# Table of maximum atomic spin moment and formation energy for crystals that contain iron

The table lists the maximum atomic spin moment and formation energy of 10 crystals that contain iron. All values were calculated with HSE06 in the unnamed code.

| crystal | max. spin moment of an atom (μB) | formation energy (eV/atom) |
|---|---|---|
| Fe2CoGe (F-43m) | 3.08 | -0.0836 |
| Fe3As (Pm-3n) | 3.15 | -0.1489 |
| GaFeCo2 (Heusler) | 3.22 | -0.3222 |
| Fe2NiSn (F-43m) | 3.28 | -0.0869 |
| FeCo2Ge (Heusler) | 3.31 | -0.3658 |
| Fe2IrSn (F-43m) | 3.32 | -0.1545 |
| Ba2Fe2H2Se2O (I4/mmm) | 3.54 | -1.2382 |
| Ba2Fe2Se2OF2 (I4/mmm) | 3.54 | -2.3811 |
| Ba2Fe2Se2Br2O (I4/mmm) | 3.63 | -1.6110 |
| Ba2GaFe3O8 (P3) | 3.96 | -2.1205 |

The highest formation energy in the table belongs to Fe2CoGe, with -0.0836 eV/atom. The lowest belongs to Ba2Fe2Se2OF2, with -2.3811 eV/atom. Crystals with a larger maximum atomic spin moment mostly have a lower formation energy. Ba2Fe2Se2Br2O does not fit this pattern when set beside Ba2Fe2Se2OF2. Its maximum atomic spin moment is larger, 3.63 μB against 3.54 μB. Its formation energy is higher, -1.6110 eV/atom against -2.3811 eV/atom.